This table gives calculated formation energy and band gap for 12 crystals that contain calcium. The method is LDA, and the calculations were done in GPAW 26.7.0. The mean atomic mass is not a calculated result. It follows from the chemical formula.

<table>
<tr><th>crystal</th><th>structure</th><th>formation energy (eV/atom)</th><th>band gap (eV)</th><th>mean atomic mass (u)</th></tr>
<tr><td>CaZrAl2Pb2</td><td>I4mm</td><td>−0.279</td><td>0.00</td><td>99.94</td></tr>
<tr><td>Ca3Cd2Hg</td><td>P-3m1</td><td>−0.483</td><td>0.00</td><td>90.94</td></tr>
<tr><td>CaMn2AsP</td><td>P3m1</td><td>−0.564</td><td>0.00</td><td>51.17</td></tr>
<tr><td>SrCaMg4Sb4</td><td>C2/m</td><td>−0.779</td><td>0.76</td><td>71.20</td></tr>
<tr><td>CaHfPt2</td><td>Amm2</td><td>−0.877</td><td>0.00</td><td>152.18</td></tr>
<tr><td>SrCaPd4P4</td><td>Cmmm</td><td>−0.927</td><td>0.00</td><td>67.73</td></tr>
<tr><td>BaCaPb2O6</td><td>P4/mmm</td><td>−1.900</td><td>0.00</td><td>68.78</td></tr>
<tr><td>SrCaSn2O6</td><td>Imm2</td><td>−2.602</td><td>2.33</td><td>46.11</td></tr>
<tr><td>CaTaNb2O6</td><td>Amm2</td><td>−2.693</td><td>0.00</td><td>50.28</td></tr>
<tr><td>SrCaO2</td><td>R-3m</td><td>−3.168</td><td>3.24</td><td>39.92</td></tr>
<tr><td>Sr2CaTi3O9</td><td>Cmmm</td><td>−3.508</td><td>1.86</td><td>33.53</td></tr>
<tr><td>SrCaHf2O6</td><td>Amm2</td><td>−3.630</td><td>3.82</td><td>58.07</td></tr>
</table>

As a rule here, the mean atomic mass is higher in crystals whose formation energy is higher. CaMn2AsP and BaCaPb2O6 go against this. Although CaMn2AsP has the higher formation energy of the two (−0.564 eV/atom and −1.900 eV/atom), its mean atomic mass of 51.17 u is lower than the 68.78 u of BaCaPb2O6. At one end of the formation energy column stands CaZrAl2Pb2 with −0.279 eV/atom. At the other end stands SrCaHf2O6 with −3.630 eV/atom.